We look at the volume per atom and band gap of 8 crystals that contain cadmium. The numbers are calculated, not measured. The method is PBE+D3, and the program is CP2K 2026.2. The mean atomic mass is not a calculated result. It follows directly from the formula.

```
crystal	volume per atom (Å³)	mean atomic mass (u)	band gap (eV)
Ba3Mg2CdB3O9F3 (R3)	14.50	38	3.5
ZnCdTe2 (R3m)	31.83	108	0.7
BaSrCd2 (Heusler)	35.69	112	0.0
Zn4CdTeS4 (R3m)	22.27	63	0.0
Mg2CdP2 (P-4m2)	19.99	45	0.0
In2CdGeO6 (R3)	12.49	51	0.8
CdCu2SnS4 (I-42m)	21.37	61	0.0
CdBi2S4 (I-42d)	26.38	94	0.9
```

BaSrCd2 has the largest volume per atom here, 35.69 Å³. In2CdGeO6 has the smallest, 12.49 Å³. Crystals with a higher mean atomic mass mostly have a larger volume per atom as well. This is a tendency, not a strict rule. Compare In2CdGeO6 with Ba3Mg2CdB3O9F3. The mean atomic mass of In2CdGeO6 is higher, 51 u against 38 u. But the volume per atom of In2CdGeO6 is smaller, 12.49 Å³ against 14.50 Å³.